Mean nearest-neighbour distance, minimum direct gap, electron affinity and surface energy for films with (11-20) faces

12 films with (11-20) faces are listed below with their mean nearest-neighbour distance, minimum direct gap, electron affinity and surface energy. All values were calculated with PW91 in SIESTA.

| crystal | crystal structure | film | mean nearest-neighbour distance (Å) | minimum direct gap (eV) | electron affinity (eV) | surface energy (J/m²) |
|---|---|---|---|---|---|---|
| CuCl(11-20) | wurtzite | 7.7 Å | 2.2976 | 1.6 | 3.599 | 0.07 |
| CdHgTeSe(11-20) | R3m | 9.1 Å | 2.7061 | 1.1 | 4.151 | 0.22 |
| ZnCdTe2(11-20) | R3m | 6.8 Å | 2.7196 | 1.7 | 3.646 | 0.26 |
| MgTe(11-20) | wurtzite | 11.4 Å | 2.7921 | 2.7 | 3.172 | 0.32 |
| Rb2SnF6(11-20) | P-3m1 | 9.3 Å | 2.2063 | 4.4 | 3.614 | 0.34 |
| In2PN(11-20) | P3m1 | 3.9 Å | 2.2024 | 1.8 | 3.725 | 0.40 |
| Cd2SeS(11-20) | R-3m | 4.0 Å | 2.5457 | 1.2 | 4.095 | 0.40 |
| SiGe2Pb3(11-20) | P3m1 | 4.5 Å | 2.7564 | 0.6 | 3.948 | 0.45 |
| MgSe(11-20) | wurtzite | 6.3 Å | 2.5622 | 2.8 | 3.218 | 0.48 |
| Al2PN(11-20) | R3m | 5.2 Å | 1.9934 | 0.8 | 4.278 | 0.86 |
| SiPbC2(11-20) | P3m1 | 3.4 Å | 1.8938 | 0.9 | 4.272 | 0.91 |
| MgZnO2(11-20) | R-3m | 9.0 Å | 2.0607 | 1.1 | 3.431 | 1.98 |

In most cases, the electron affinity is smaller where the minimum direct gap is larger. In2PN(11-20) has a larger minimum direct gap than MgZnO2(11-20) (1.8 eV against 1.1 eV). Its electron affinity is nevertheless larger: 3.725 eV against 3.431 eV.